### Crystals of the ReO3 type compared by lattice parameter a and longitudinal speed of sound

The table below holds calculated values of lattice parameter a and longitudinal speed of sound for 6 crystals of the ReO3 type. All of them come from PBEsol runs in VASP.

\begin{tabular}{lrr}
\hline
crystal & a (Å) & longitudinal speed of sound (km/s) \\
\hline
WSe3 & 4.8889 & 4.6 \\
WS3 & 4.6382 & 5.8 \\
Au3N & 4.2398 & 3.4 \\
InF3 & 4.1453 & 5.9 \\
WO3 & 3.8082 & 7.8 \\
MoO3 & 3.7890 & 9.3 \\
\hline
\end{tabular}

Crystals with a larger lattice parameter a mostly have a lower longitudinal speed of sound. Compare WSe3 with Au3N: WSe3 has the larger lattice parameter a (4.8889 Å versus 4.2398 Å) but the higher longitudinal speed of sound (4.6 km/s versus 3.4 km/s). The mean lattice parameter a is 4.4451 Å for the 3 crystals that contain tungsten and 4.0580 Å for all others. WSe3 has the largest lattice parameter a in the table, 4.8889 Å, and MoO3 the smallest, 3.7890 Å.